# Crystals of space group R-3m and their calculated volume per atom, maximum atomic spin moment and degree of spin polarisation near the Fermi level

The following table reports calculated values of the volume per atom, maximum atomic spin moment and degree of spin polarisation near the Fermi level for 6 crystals of space group R-3m, obtained at the PBEsol level in the unnamed code.

```
crystal,volume per atom (Å³),max. spin moment of an atom (μB),degree of spin polarisation (%)
MnW,13.583,1.142,9.49
Mn2GaCo4Ge,11.223,2.723,88.67
Ni3Pd4,12.993,0.908,67.78
CrWN2,9.319,2.208,32.49
AlCoCu2,11.956,1.641,42.92
FeNi2Pt2,12.770,2.713,47.42
```

The largest volume per atom in the set belongs to MnW (13.583 Å³), and the smallest to CrWN2 (9.319 Å³). In most of these crystals a larger maximum atomic spin moment is matched by a smaller volume per atom, although this holds as a tendency rather than a rule. One departure from the trend concerns MnW and Ni3Pd4. Although the maximum atomic spin moment of MnW is larger, at 1.142 μB compared with 0.908 μB, its volume per atom is larger, 13.583 Å³ against 12.993 Å³.